**Table of maximum shift of a host atom, outward shift of the neighbours and defect formation energy, point defects in crystals that contain selenium**

The following table contains the maximum shift of a host atom, outward shift of the neighbours and defect formation energy of 10 point defects in crystals that contain selenium. All values are calculated, using PET-OMAD-S+D3(BJ) in UPET.

| crystal | crystal structure | defect | max. shift of a host atom (Å) | mean outward shift of neighbours (Å) | defect formation energy (eV) |
|---|---|---|---|---|---|
| Bi6TeSe5 | P3m1 | Se-on-Bi antisite (site 1 of 6), cell of 36 atoms | 0.057 | -0.01 | -0.4 |
| ZnCd3HgSe5 | Cm | Se vacancy (site 6 of 6), cell of 39 atoms | 0.899 | -0.49 | 1.5 |
| Zn2CdSe3 | P6_3mc | Cd vacancy, cell of 47 atoms | 0.368 | -0.34 | 2.3 |
| Zn3CdSe2S2 | Cm | S vacancy (next to 3 Cd and 1 Zn), +2.4% biaxial strain in the (11-20) plane, cell of 31 atoms | 0.521 | -0.24 | 2.9 |
| W2SeS3 | P3m1 | Se vacancy, cell of 23 atoms | 0.043 | -0.03 | 3.1 |
| W3MoSe6S2 | P3m1 | Se vacancy (site 3 of 6), cell of 35 atoms | 0.068 | -0.06 | 3.2 |
| W4TeSe7 | Cm | W vacancy (site 4 of 4), cell of 23 atoms | 0.145 | -0.06 | 3.4 |
| W3MoSe2S6 | Cm | S vacancy (site 5 of 6), cell of 35 atoms | 0.080 | 0.00 | 3.5 |
| Mg4TeSe3 | R3m | Se vacancy (site 1 of 3), −3% biaxial strain in the (0001) plane, cell of 31 atoms | 0.533 | -0.27 | 4.0 |
| W4Se7S | P3m1 | S-on-W antisite (site 2 of 4), cell of 36 atoms | 0.094 | 0.05 | 4.3 |

The maximum shift of a host atom and the outward shift of the neighbours tend to move in opposite directions: where the maximum shift of a host atom is larger, the outward shift of the neighbours is mostly smaller. Comparing the S-on-W antisite in W4Se7S with the Se vacancy in W2SeS3 gives a counterexample. The maximum shift of a host atom is larger for the S-on-W antisite in W4Se7S (0.094 Å against 0.043 Å), while the outward shift of the neighbours is larger (0.05 Å against -0.03 Å). The S-on-W antisite in W4Se7S shows the largest outward shift of the neighbours, 0.05 Å, whereas the Se vacancy in ZnCd3HgSe5 shows the smallest, -0.49 Å. Taking the 3 crystals that contain cadmium as a group gives a mean outward shift of the neighbours of -0.36 Å, compared with -0.05 Å for the rest of the table.

For the defect energies, the defects are neutral and atoms are exchanged with the pure elements.